Point defects in crystals that contain molybdenum: change in volume per atom and distance to the site's neighbours

We calculated the change in volume per atom and distance to the site's neighbours of 9 point defects in crystals that contain molybdenum with GFN1-xTB, using tblite. The table collects the results.

```json
[
  {"crystal": "W3MoSe6S2", "crystal structure": "P3m1", "defect": "16.7% Sb", "change in volume (%)": -3.2, "mean distance to neighbours (Å)": 2.74},
  {"crystal": "WMoS4", "crystal structure": "R3m", "defect": "V-doped, cell of 24 atoms", "change in volume (%)": -2.5, "mean distance to neighbours (Å)": 2.36},
  {"crystal": "W3MoS8", "crystal structure": "Imm2", "defect": "V-doped, cell of 24 atoms", "change in volume (%)": -1.9, "mean distance to neighbours (Å)": 2.37},
  {"crystal": "WMoSeS3", "crystal structure": "P3m1", "defect": "As-doped, cell of 24 atoms", "change in volume (%)": -1.8, "mean distance to neighbours (Å)": 2.57},
  {"crystal": "WMoSe4", "crystal structure": "P-6m2", "defect": "S-doped, cell of 24 atoms", "change in volume (%)": -0.8, "mean distance to neighbours (Å)": 2.43},
  {"crystal": "NbMo3Se8", "crystal structure": "Pmm2", "defect": "Te-doped, cell of 24 atoms", "change in volume (%)": -0.2, "mean distance to neighbours (Å)": 2.75},
  {"crystal": "WMoSe2S2", "crystal structure": "Pm", "defect": "12.5% Cl", "change in volume (%)": 0.6, "mean distance to neighbours (Å)": 2.68},
  {"crystal": "Mo4Se3S5", "crystal structure": "Pm", "defect": "20% Cl", "change in volume (%)": 3.2, "mean distance to neighbours (Å)": 2.84},
  {"crystal": "W3MoSe8", "crystal structure": "Pmm2", "defect": "12.5% Br", "change in volume (%)": 5.0, "mean distance to neighbours (Å)": 2.90}
]
```

Crystals with a larger change in volume per atom mostly have a larger distance to the site's neighbours too. S-doped WMoSe4 and W3MoSe6S2 with 16.7% Sb go against this. S-doped WMoSe4 has the larger change in volume per atom, −0.8 % to −3.2 %, while its distance to the site's neighbours of 2.43 Å is smaller than the 2.74 Å of W3MoSe6S2 with 16.7% Sb.